We calculated the formation energies of 11 crystals that contain tantalum. The method was PBE+D3(BJ). The program was GPAW 26.7.0. The results are collected in the table below. Note the mean atomic mass in the table. It depends only on the formula and is not a calculation result.

```json
[
  {"crystal": "TaSbBr (P3m1)", "formation energy (eV/atom)": -0.2530, "mean atomic mass (u)": 128},
  {"crystal": "TaSnSe4 (P2/m)", "formation energy (eV/atom)": -0.5443, "mean atomic mass (u)": 103},
  {"crystal": "TaNbBr2N2 (P3m1)", "formation energy (eV/atom)": -0.5492, "mean atomic mass (u)": 77},
  {"crystal": "TaNbW2Se8 (Pmm2)", "formation energy (eV/atom)": -0.6880, "mean atomic mass (u)": 106},
  {"crystal": "Ta2W2Se7S (Cm)", "formation energy (eV/atom)": -0.7275, "mean atomic mass (u)": 110},
  {"crystal": "TaBiS4 (P2/m)", "formation energy (eV/atom)": -0.7467, "mean atomic mass (u)": 86},
  {"crystal": "ScTa2BiSe8 (P2)", "formation energy (eV/atom)": -0.8069, "mean atomic mass (u)": 104},
  {"crystal": "TaNbSe2S2 (C2/m)", "formation energy (eV/atom)": -0.9839, "mean atomic mass (u)": 83},
  {"crystal": "TaWS4 (P-3m1)", "formation energy (eV/atom)": -1.0588, "mean atomic mass (u)": 82},
  {"crystal": "TaBiCl8 (P2)", "formation energy (eV/atom)": -1.2992, "mean atomic mass (u)": 67},
  {"crystal": "TaVO5 (P2_1/m)", "formation energy (eV/atom)": -2.4423, "mean atomic mass (u)": 45}
]
```

Now compare the mean atomic mass with the formation energy. Crystals with a higher mean atomic mass mostly have a higher formation energy as well. This is a tendency, not a strict rule. Be careful with this trend. For ScTa2BiSe8, the mean atomic mass is 104 u and the formation energy is -0.8069 eV/atom. For TaNbBr2N2, the mean atomic mass is 77 u and the formation energy is -0.5492 eV/atom. Here the higher mean atomic mass comes with a formation energy that is lower. Let us start with the formation energy. TaSbBr has the highest formation energy in the table, at -0.2530 eV/atom. TaVO5 has the lowest, at -2.4423 eV/atom.